Crystals that contain oxygen: Debye temperature and band gap

Calculations with PBEsol in VASP 6.6.1 gave the Debye temperature and band gap of the 12 crystals that contain oxygen in this table. Only the mean atomic mass is taken from the formula. The calculations do not supply it.

| crystal | structure | elastic Debye temperature (K) | band gap (eV) | mean atomic mass (u) |
|---|---|---|---|---|
| MgSiO3 | Imm2 | 800.6 | 4.6 | 20.08 |
| MnNiAs2O6 | R3m | 452.7 | 0.6 | 35.95 |
| Zr3GeO8 | P-43m | 602.5 | 4.0 | 39.52 |
| Sc2TaNbO8 | C222 | 438.8 | 2.3 | 40.98 |
| Sr2ZrTiO6 | Fm-3m | 614.8 | 2.4 | 41.03 |
| YGaO3 | P6_3/mmc | 524.5 | 2.6 | 41.33 |
| LuAl2InO6 | R3 | 569.4 | 2.9 | 43.97 |
| BaCaZr2O6 | Fm-3m | 574.9 | 3.2 | 45.59 |
| Sr3ZnO4 | Pm-3m | 448.9 | 0.0 | 49.03 |
| YO | rock salt | 519.5 | 0.0 | 52.45 |
| KAgO | I4/mmm | 219.5 | 1.5 | 54.32 |
| BaTaPO2 | P4/mmm | 425.9 | 0.0 | 76.25 |

Crystals with a higher Debye temperature mostly have a larger band gap. Sr3ZnO4 breaks this tendency: its Debye temperature is higher than that of KAgO (448.9 K against 219.5 K), yet its band gap is smaller (0.0 eV against 1.5 eV).

The tendency fails for YO and Sc2TaNbO8 too. With 519.5 K against 438.8 K, the Debye temperature of YO is higher, yet its band gap, 0.0 eV, is smaller than the 2.3 eV found for Sc2TaNbO8. MgSiO3 has the highest Debye temperature in the table, 800.6 K. KAgO has the lowest Debye temperature, 219.5 K. The Debye temperature of YGaO3, 524.5 K, is close to that of YO, 519.5 K. The band gap is not: 2.6 eV for YGaO3, 0.0 eV for YO.

As a rule, PBEsol band gaps are smaller than measured band gaps.